## Comparing films that contain arsenic by mean nearest-neighbour distance and surface energy

The following table holds results for 9 films that contain arsenic, namely their mean nearest-neighbour distance and surface energy. These were computed with PET-OMat-S in UPET.

```
crystal           crystal structure    film  mean nearest-neighbour distance (Å)  surface energy (J/m²)
BaRu2As2(101)                I4/mmm   7.9 Å                                2.615                   1.11
Al3As2P(11-20)                 P3m1  10.0 Å                                2.406                   0.75
Al2GaAs2P(11-20)               P3m1   7.9 Å                                2.405                   0.69
Cu2As(001)                   P4/nmm  17.8 Å                                2.519                   0.63
SrCoAgAs2(100)               P4/nmm   4.4 Å                                2.546                   0.61
BaNi2AsP(100)                  I4mm   4.0 Å                                2.388                   0.60
AlGa5As6(010)                    Cm  12.2 Å                                2.471                   0.55
In3Sb2As(100)                 I-4m2   4.6 Å                                2.741                   0.32
In2BAs3(11-20)                 P3m1   4.1 Å                                2.326                   0.14
```

Of the crystals in the table, In3Sb2As(100) has the largest mean nearest-neighbour distance, at 2.741 Å, and In2BAs3(11-20) has the smallest, at 2.326 Å. For these crystals, the mean nearest-neighbour distance does not follow the surface energy in any clear way.